### Comparing minimum direct gaps across crystals that contain aluminium

To get a feel for how such data can be read, we start from a table of 11 crystals that contain aluminium. Their minimum direct gaps were calculated with LDA in ABINIT 10.8.3. The geometry of each crystal was taken from a previous relaxation, which used PBE as its method. One column needs no calculation at all: the mean atomic mass comes straight from the formula of each crystal.

```
crystal     structure  mean atomic mass (u)  minimum direct gap (eV)
Al2O3            R-3c                 20.39                     5.85
K4LiAlF8         C2/m                 24.45                     5.47
RbAlSiO4         P6_3                 29.22                     4.35
RbAlO2         Pna2_1                 36.11                     3.52
Al2GaInN4        P3m1                 36.82                     1.09
GaAlP2            R3m                 39.66                     1.55
AlInCu2O4        P2/m                 41.61                     0.99
Al5SbAs3P3         Cm                 47.86                     1.11
AlIn2P3          P3m1                 58.26                     0.85
ScAlBi2O6          R3                 58.59                     3.35
Al5Sb3As2       I-4m2                 65.00                     0.91
```

If we sort the table by minimum direct gap, Al2O3 comes out on top with 5.85 eV, and AlIn2P3 sits at the bottom with 0.85 eV. The minimum direct gap and the mean atomic mass generally move in opposite directions here: where the minimum direct gap is larger, the mean atomic mass is usually lower. An exception can be found in ScAlBi2O6 and Al2GaInN4. With 3.35 eV, ScAlBi2O6 has a larger minimum direct gap than Al2GaInN4 with 1.09 eV, yet its mean atomic mass (58.59 u) is higher than the mean atomic mass of Al2GaInN4 (36.82 u). The mean minimum direct gap is 0.98 eV for the 3 crystals that contain indium and 3.26 eV for the crystals that remain.